Effective electron mass, mean nearest-neighbour distance and formation energy for crystals of three elements

9 crystals of three elements, each with its effective electron mass, mean nearest-neighbour distance and formation energy. The numbers come from my PBEsol calculations in ABINIT 10.8.3.

```
crystal           electron mass (mₑ)  mean nearest-neighbour distance (Å)  formation energy (eV/atom)
Al6As5P (P3m1)                  0.32                                2.434                       -0.46
Zn2HgS3 (R3m)                   0.10                                2.351                       -0.59
Sc3C2Cl (P-3m1)                 0.31                                2.332                       -1.06
Na3LiO2 (Pn-3m)                 0.37                                2.318                       -1.29
Na5Li3O4 (P-43m)                0.41                                2.252                       -1.35
Na2SnO3 (Cmcm)                  0.40                                2.070                       -1.61
Li4PH (I4_1/a)                  0.33                                1.974                       -0.53
MgTiO3 (R32)                    2.09                                1.966                       -2.99
ScSbO4 (I-4)                    1.58                                1.884                       -2.03
```

The effective electron mass and the formation energy tend to move in opposite directions here. One exception: Al6As5P has a larger effective electron mass than Zn2HgS3, 0.32 mₑ against 0.10 mₑ, but its formation energy is higher, -0.46 eV/atom against -0.59 eV/atom. The formation energy ranges from -2.99 eV/atom for MgTiO3 to -0.46 eV/atom for Al6As5P. Averaged over the 5 crystals that contain oxygen, the formation energy is -1.85 eV/atom. For the others it is -0.66 eV/atom.